Here we turn to 9 crystals of space group Pmc2_1. Their maximum zone-centre phonon frequency without LO shift and formation energy, as listed in the table, come from calculations with SevenNet-l3i5 performed in SevenNet 0.13.0.

\begin{tabular}{lrr}
\hline
crystal & max. phonon at Γ, no LO shift (cm⁻¹) & formation energy (eV/atom) \\
\hline
GaCoCuSb & 215.46 & -0.071 \\
ZnCuSe2 & 203.04 & -0.369 \\
Ru2AsP & 456.10 & -0.395 \\
LiInSnO4 & 649.20 & -1.722 \\
InAuSnO4 & 592.18 & -1.083 \\
InCuSnO4 & 603.72 & -1.253 \\
ZnCuTe2 & 170.50 & -0.208 \\
NiPt3Si4 & 389.50 & -0.640 \\
ZnCuO2 & 454.75 & -0.857 \\
\hline
\end{tabular}

No crystal in the table exceeds GaCoCuSb in formation energy (-0.071 eV/atom), and none falls below LiInSnO4 (-1.722 eV/atom). Crystals with a higher maximum zone-centre phonon frequency without LO shift tend to have a lower formation energy. A comparison of GaCoCuSb with ZnCuSe2 runs the other way. With 215.46 cm⁻¹ against 203.04 cm⁻¹, the maximum zone-centre phonon frequency without LO shift of GaCoCuSb is higher, while its formation energy, -0.071 eV/atom against -0.369 eV/atom, is higher. The 3 crystals that contain indium have a mean formation energy of -1.353 eV/atom, compared with -0.423 eV/atom for the rest.